## Exercise: density, volume per atom and density of states near the Fermi level across crystals of four elements

Using CP2K with PBE, density, volume per atom and density of states near the Fermi level were computed for 7 crystals of four elements, and these values make up the table below. Keep in mind that the mean atomic mass follows from the formula alone.

| crystal | structure | density (g/cm³) | mean atomic mass (u) | volume per atom (Å³) | DOS within 0.2 eV of the Fermi level (states/eV per atom) |
|---|---|---|---|---|---|
| ZrNbCN | P4/mmm | 7.457 | 52.5 | 11.698 | 0.4 |
| NbV3Si3Ge | Pm | 5.805 | 50.3 | 14.397 | 0.6 |
| Hf2PtWSi4 | Pm | 10.766 | 106.0 | 16.353 | 0.4 |
| ZrHfSiGe | Pmmm | 8.217 | 92.6 | 18.714 | 0.4 |
| TaNb3Sb2As2 | Cm | 8.977 | 106.6 | 19.723 | 0.3 |
| CdPb2SeS2 | I4/mmm | 7.082 | 111.7 | 26.178 | 0.0 |
| BaHfGe2Cl | Cc | 5.986 | 99.3 | 27.547 | 0.4 |

- As a rule, though not without exceptions, a higher mean atomic mass goes together with a larger volume per atom in this table.
- TaNb3Sb2As2 runs against this trend. Its mean atomic mass is higher than that of BaHfGe2Cl (106.6 u against 99.3 u), yet its volume per atom is smaller (19.723 Å³ against 27.547 Å³).
- The 3 crystals that contain niobium have a mean volume per atom of 15.273 Å³. The others average 22.198 Å³.
- The volume per atom ranges from 11.698 Å³ for ZrNbCN up to 27.547 Å³ for BaHfGe2Cl.